Here we have 11 crystals of three elements. For each one, the longitudinal speed of sound, elastic constant C13, elastic constant C44 and bulk modulus were calculated with SevenNet-l3i5 in SevenNet.

| crystal | structure | longitudinal speed of sound (km/s) | C13 (GPa) | C44 (GPa) | bulk modulus (GPa) |
|---|---|---|---|---|---|
| ReW3O12 | P4/mmm | 7.5 | 40 | 57.21 | 224.87 |
| TiWC | P3m1 | 5.6 | 183 | 83.48 | 226.09 |
| MgHfAs2 | I-42d | 3.6 | 51 | 13.54 | 55.41 |
| MgSiN2 | I-42d | 10.0 | 150 | 164.48 | 176.50 |
| TiNbC | P3m1 | 6.0 | 78 | 50.63 | 131.35 |
| LiAlSi | P4/nmm | 5.4 | 21 | 14.93 | 35.35 |
| TaVO4 | I-4m2 | 5.7 | 97 | 35.36 | 146.19 |
| InAu2Pd | P3m1 | 2.9 | 100 | 32.50 | 95.49 |
| SrCd2F6 | P-3m1 | 4.8 | 71 | 35.82 | 85.10 |
| Mg3ZnSe4 | P4/mmm | 4.9 | 47 | 36.14 | 66.67 |
| Co3Ni2Pd | P-3m1 | 6.2 | 175 | 69.72 | 254.38 |

Co3Ni2Pd has the highest bulk modulus here, 254.38 GPa. LiAlSi has the lowest, 35.35 GPa. Put the bulk modulus next to the elastic constant C44. Where the bulk modulus is higher, the elastic constant C44 is mostly higher as well. TaVO4 and Mg3ZnSe4 break the pattern. The bulk modulus of TaVO4 is higher: 146.19 GPa against 66.67 GPa. But its elastic constant C44 is lower: 35.36 GPa against 36.14 GPa.